### The density, volume per atom and formation energy of crystals that contain tantalum

We calculated the density, volume per atom and formation energy of 9 crystals that contain tantalum using r2SCAN as implemented in the unnamed code. The table below collects the values.

\begin{tabular}{lrrrr}
\hline
crystal & structure & density (g/cm³) & volume per atom (Å³) & formation energy (eV/atom) \\
\hline
TaGaCu4O8 & I-4m2 & 6.57 & 11.4 & -1.47 \\
TaAs2 & I4/mmm & 11.01 & 16.6 & -0.23 \\
Ta3AgPtW3 & Pmmm & 17.47 & 16.6 & 0.07 \\
Ta3NbC4 & Cmmm & 12.74 & 11.1 & -0.73 \\
LiYTa & P6\_3/mmc & 7.23 & 21.2 & 0.49 \\
TiTaCu2 & Pmmm & 10.27 & 14.4 & 0.05 \\
K2TaVO6 & P4/mmm & 5.68 & 11.9 & -2.59 \\
TaW2Mo2C5 & P-6m2 & 12.56 & 10.6 & -0.24 \\
TiTa2CrW2 & C2/m & 14.15 & 16.2 & -0.02 \\
\hline
\end{tabular}

The highest formation energy belonged to LiYTa (0.49 eV/atom), the lowest to K2TaVO6 (-2.59 eV/atom). The volume per atom and the formation energy tended to go up together in this table. Not every pair followed this tendency. K2TaVO6 had the larger volume per atom (11.9 Å³ against 10.6 Å³ for TaW2Mo2C5), yet its formation energy was lower: -2.59 eV/atom against -0.24 eV/atom. A similar departure appeared when TaAs2 was set beside TiTaCu2. Although the volume per atom of TaAs2 was larger, at 16.6 Å³ to 14.4 Å³, its formation energy was lower, at -0.23 eV/atom against 0.05 eV/atom.